For 16 crystals of space group R-3m, the table gives the band gap, longitudinal speed of sound, transverse speed of sound and bulk modulus as calculated with PBEsol in VASP. With PBEsol, calculated band gaps are as a rule smaller than the measured values.

```
crystal   band gap (eV)  longitudinal speed of sound (km/s)  transverse speed of sound (km/s)  bulk modulus (GPa)
CaPbF4             4.48                                4.50                              2.20                81.1
NaYO2              4.37                                6.11                              3.59                88.3
RbN3               4.12                                3.03                              1.30                15.9
Sr2BN2Cl           2.41                                4.67                              2.26                51.2
K3Cu3As2           1.20                                3.38                              1.83                28.0
GaP                0.69                                5.99                              3.57                78.4
NaTlO2             0.64                                4.20                              2.30                84.2
AlGa3H12           0.58                                5.79                              3.71                32.7
YTlTe2             0.28                                3.06                              1.77                35.8
Mg2Ni3B            0.00                                6.78                              3.80               152.1
Hf3Ge3N8           0.00                                6.50                              3.64               216.6
Sc2Ni3S2           0.00                                5.70                              3.05               108.3
Al3Ag              0.00                                5.37                              2.67                93.4
Hf2Al3Pd           0.00                                5.33                              3.08               143.0
Nb2VB6             0.00                                9.65                              5.90               298.8
AlSbN2             0.00                                6.49                              3.22               179.8
```

Crystals with a higher bulk modulus mostly have a smaller band gap. Compare NaYO2 with AlGa3H12: the bulk modulus is 88.3 GPa and 32.7 GPa, so NaYO2 has the higher bulk modulus. The band gap of NaYO2 (4.37 eV) is nevertheless larger than that of AlGa3H12 (0.58 eV). Another counterexample: the bulk modulus is higher for CaPbF4 (81.1 GPa) than for K3Cu3As2 (28.0 GPa), whereas the band gap is larger for CaPbF4 (4.48 eV) than for K3Cu3As2 (1.20 eV).